Here 7 crystals of space group Fmmm are set out with their maximum atomic spin moment, mean nearest-neighbour distance and lattice parameter c. None of these figures is measured: each was computed with PBEsol in GPAW.

```
crystal	max. spin moment of an atom (μB)	mean nearest-neighbour distance (Å)	c (Å)
Co7Pd	1.73	2.428	10.029
Co7Rh	1.75	2.441	9.994
MnHg2Ge2	0.78	2.478	9.044
MnHg2Sn2	1.06	2.613	8.956
CoPtB	1.08	2.243	7.437
CoPdB	0.95	2.223	7.361
CoNiB	0.61	2.101	7.001
```

The maximum atomic spin moment is largest for Co7Rh (1.75 μB) and smallest for CoNiB (0.61 μB). As a general tendency, where the lattice parameter c is larger, the maximum atomic spin moment is larger too. This does not hold for every pair. Although the lattice parameter c of MnHg2Ge2 (9.044 Å) is larger than that of CoPtB (7.437 Å), the maximum atomic spin moment of MnHg2Ge2 is smaller: 0.78 μB against 1.08 μB. Splitting the table, the mean maximum atomic spin moment is 0.88 μB for the 3 crystals that contain boron and 1.33 μB for the remaining ones.